Calculations with MACE-MPA-0, performed in MACE, provide the volume per atom and density of the 11 crystals with the spinel structure shown below. The mean atomic mass is not a calculated result but follows directly from the chemical formula.

```
crystal,volume per atom (Å³),density (g/cm³),mean atomic mass (u)
Co2CuO4,9.761,5.96,35.1
Mn2ZnTe4,27.853,5.84,98.0
GeNi2O4,10.360,5.82,36.3
ZnNi2O4,10.226,5.72,35.3
LiTi2Te4,27.740,5.24,87.6
AlNi2O4,9.851,5.02,29.8
Si2GeN4,8.926,4.91,26.4
In2CdS4,23.683,4.71,67.2
LiTi2Se4,22.142,4.48,59.8
CaCr2O4,12.229,4.04,29.7
LiTi2S4,19.070,2.87,33.0
```

There is a general tendency for the mean atomic mass to be higher when the volume per atom is larger. Against this tendency, the mean atomic mass of CaCr2O4 is lower than that of Co2CuO4, 29.7 u as opposed to 35.1 u, even though CaCr2O4 has the larger volume per atom of the two (12.229 Å³ as opposed to 9.761 Å³). A further exception is LiTi2S4, whose volume per atom of 19.070 Å³ is larger than the 10.360 Å³ of GeNi2O4, yet whose mean atomic mass of 33.0 u is lower than that of GeNi2O4 (36.3 u). Averaged over the 5 crystals that contain oxygen, the volume per atom is 10.485 Å³. The remaining crystals give a mean of 21.569 Å³. For the series LiTi2S4 19.070 Å³, LiTi2Se4 22.142 Å³, LiTi2Te4 27.740 Å³, whose members differ only in one element taken from successive periods of the same group, the volume per atom increases at every step.